# Shear modulus and bulk modulus of crystals of space group I4/mmm

The table below lists 19 crystals of space group I4/mmm with their shear modulus and bulk modulus, all calculated with PET-OMAD-S in UPET.

```
crystal,shear modulus (GPa),bulk modulus (GPa)
Ta3NbC4,149.0,299
LaIr2Si2,103.0,154
Y3InN4,101.0,156
Sc2AlC2,98.0,127
TaW2,94.7,251
YOs2Si2,78.2,159
NbGa3,69.0,123
Ti2TaNbAl4,60.3,127
ZrPt2Si2,55.5,187
Zn2Pd3,51.2,162
Ca4As2O,42.8,59
Au3Pt5,39.2,231
Ti2CdPb,38.6,96
ZrCd3,29.9,82
BaCaPd4Sb4,25.0,71
SnPb4Te5,20.5,41
LaScPb,20.3,50
AgTeSe2,19.8,65
Al2Cu,18.5,96
```

There is a tendency for the shear modulus to be higher where the bulk modulus is higher. An exception to this is Au3Pt5 compared with Sc2AlC2. Its bulk modulus is higher (231 GPa against 127 GPa), and still its shear modulus (39.2 GPa) is lower than that of Sc2AlC2 (98.0 GPa).